Listed below are the volume per atom and density of 18 crystals of space group P-6m2 that contain platinum. All values were obtained from calculations with PET-MAD-S 1.6 in UPET 0.3.1.

```
crystal	volume per atom (Å³)	density (g/cm³)
Mg6AuPt	18.278	6.11
BaPtSb	29.759	8.45
Pt2SnBi	21.637	13.77
PtRu9	13.702	13.39
PtRu3	13.963	14.81
Pt4GeSn	16.190	16.61
Ba2LiPtAs2	26.271	6.60
Pt4Si3Ge3	16.878	10.65
SrPtSb	26.925	8.31
HfPt4Ge	16.282	17.53
BaInPt	29.912	8.28
BaAlPt	27.156	7.33
BaPtSn	30.204	8.27
Mn3Pt2Mo3	13.823	12.66
BaPtPb	31.022	9.63
ZnAu5Pt6	16.161	19.02
Pt9Mo	15.490	19.85
Pt4Si3Sn3	18.903	10.72
```

The volume per atom ranges from 13.702 Å³ for PtRu9 to 31.022 Å³ for BaPtPb. As a rule, the crystals with the larger volume per atom are those with the lower density. BaPtPb and Mg6AuPt run against this tendency. Although BaPtPb has the larger volume per atom (31.022 Å³, compared with 18.278 Å³ for Mg6AuPt), its density of 9.63 g/cm³ is higher than the 6.11 g/cm³ of Mg6AuPt. Of the two crystals, BaPtPb has the larger volume per atom and is nevertheless the denser. The cause is the mean atomic mass, 180 u for BaPtPb and 67 u for Mg6AuPt, which enters the density directly as the numerator of mass over volume per atom. Another deviation is observed for HfPt4Ge relative to Mn3Pt2Mo3. The volume per atom of HfPt4Ge is larger (16.282 Å³ versus 13.823 Å³), whereas the density of HfPt4Ge, at 17.53 g/cm³, is higher than that of Mn3Pt2Mo3, at 12.66 g/cm³. The higher density of HfPt4Ge compared with Mn3Pt2Mo3 results from the mean atomic mass alone: 172 u for HfPt4Ge against 105 u for Mn3Pt2Mo3. The volume per atom of HfPt4Ge is in fact larger, but density is mass per volume, and the difference in mass is the greater effect. Averaged over the 6 crystals that contain barium, the volume per atom is 29.054 Å³, and averaged over the others, 17.353 Å³.